The following 12 crystals of space group R-3m that contain silver were calculated with PET-OMat-S in UPET, and the table reports their Debye temperature, elastic constant C11 and mean nearest-neighbour distance.

| crystal | elastic Debye temperature (K) | C11 (GPa) | mean nearest-neighbour distance (Å) |
|---|---|---|---|
| AlCoAg2 | 264.5 | 163 | 2.7670 |
| Co2Ni2Ag | 384.3 | 292 | 2.4712 |
| Al2Cu5Ag | 287.6 | 212 | 2.5122 |
| BaAlAg2 | 185.6 | 79 | 2.9057 |
| Nb2Cu3Ag | 329.1 | 211 | 2.6439 |
| SrGaAg2 | 186.9 | 87 | 2.8664 |
| Al2Co2Ag | 372.1 | 182 | 2.5347 |
| InAgSe2 | 184.7 | 97 | 2.8371 |
| NiAg | 313.5 | 221 | 2.7075 |
| Na3Ag3As2 | 166.3 | 51 | 2.7998 |
| Al4Ni2AgRu | 410.7 | 253 | 2.5290 |
| Ag2SeS | 207.8 | 102 | 2.6757 |

There is a general tendency for the mean nearest-neighbour distance to decrease as the elastic constant C11 increases, with some departures from it. The trend does not hold for NiAg and Al2Co2Ag. Although the elastic constant C11 of NiAg is higher (221 GPa compared with 182 GPa), its mean nearest-neighbour distance of 2.7075 Å is larger than the 2.5347 Å of Al2Co2Ag. Among the crystals listed, BaAlAg2 has the largest mean nearest-neighbour distance, at 2.9057 Å, while Co2Ni2Ag has the smallest, at 2.4712 Å.